## Computed mean nearest-neighbour distance, ionisation energy, electron affinity and minimum direct gap of selected films that contain oxygen

Using PBEsol in VASP 6.6.1, I worked out the mean nearest-neighbour distance, ionisation energy, electron affinity and minimum direct gap for 9 films that contain oxygen, and these calculated values make up the table below.

| crystal | crystal structure | film | mean nearest-neighbour distance (Å) | ionisation energy (eV) | electron affinity (eV) | minimum direct gap (eV) |
|---|---|---|---|---|---|---|
| K2HgO2(100) | I4/mmm | 7.8 Å | 2.176 | 2.85 | 1.46 | 1.40 |
| LiScO2(001) | P4_12_12 | 8.2 Å | 1.918 | 5.07 | 1.62 | 3.48 |
| Al2O3(0001) | – | 11 Å, Al at the surface | 1.812 | 6.64 | 1.76 | 4.88 |
| Sr2TiO4(001) | I4/mmm | 18.8 Å | 2.114 | 4.08 | 2.11 | 2.09 |
| Mg3Zn2O5(010) | Immm | 6.4 Å | 2.100 | 5.17 | 2.77 | 2.40 |
| TeO2(001) | P4_32_12 | 9.3 Å | 1.894 | 5.30 | 2.90 | 2.62 |
| MgSnO2(010) | P2_1/m | 3.6 Å | 2.003 | 4.77 | 3.02 | 1.76 |
| ZrTiO4(100) | I-4m2 | 3.9 Å | 1.898 | 7.21 | 3.61 | 3.90 |
| TiO2(010) | P2_1/c | 7.3 Å | 1.835 | 5.73 | 3.84 | 1.89 |

Al2O3(0001) comes out with the largest minimum direct gap in the table, 4.88 eV, whilst K2HgO2(100) has the smallest minimum direct gap, 1.40 eV. There is a general tendency for the ionisation energy to be higher where the minimum direct gap is larger. LiScO2(001) goes against this. Its minimum direct gap is larger than that of TiO2(010) (3.48 eV against 1.89 eV), yet its ionisation energy is lower (5.07 eV against 5.73 eV).